FLEUR calculations with LDA supplied the net spin moment per atom and Fermi velocity of the 10 crystals that contain selenium tabulated below. All structures were first relaxed with PBEsol.

| crystal | net moment per atom (μB) | mean Fermi velocity (×10⁵ m/s) |
|---|---|---|
| Mn2SeS (P-6m2) | 0.00 | 2.4 |
| NaTiSe2 (R-3m) | 0.00 | 2.8 |
| VAuSeO (Pmm2) | 0.00 | 2.7 |
| VAgSeO (Pmm2) | 0.42 | 2.5 |
| CdCoSe2 (R3m) | 0.43 | 2.7 |
| MnHgSeS (R3m) | 0.61 | 2.7 |
| Fe2TeSe (P-6m2) | 0.71 | 2.8 |
| MnCdSeS (R3m) | 1.21 | 2.8 |
| CrSe (NiAs type) | 1.51 | 3.0 |
| EuSe (rock salt) | 3.46 | 1.6 |

Across these crystals, Fermi velocities and net spin moments per atom vary without evident connection.